Using GPAW at the LDA level, we obtained the minimum direct gaps of 6 crystals of space group Fd-3m, as listed below. Prior to these calculations, all structures were relaxed with r2SCAN. Only the mean atomic mass is derived from the formula, not from the calculations.

\begin{tabular}{lrr}
\hline
crystal & mean atomic mass (u) & minimum direct gap (eV) \\
\hline
La2Sn2O7 & 57.0 & 2.80 \\
Sc2Hf2O7 & 50.8 & 2.25 \\
SnO2 & 50.2 & 1.88 \\
Lu2Si2O7 & 47.1 & 5.17 \\
GeO2 & 34.9 & 2.79 \\
Sc2Ti2O7 & 27.1 & 2.31 \\
\hline
\end{tabular}

Within this set, the minimum direct gap shows no evident dependence on the mean atomic mass. The minimum direct gap ranges from 1.88 eV for SnO2 to 5.17 eV for Lu2Si2O7.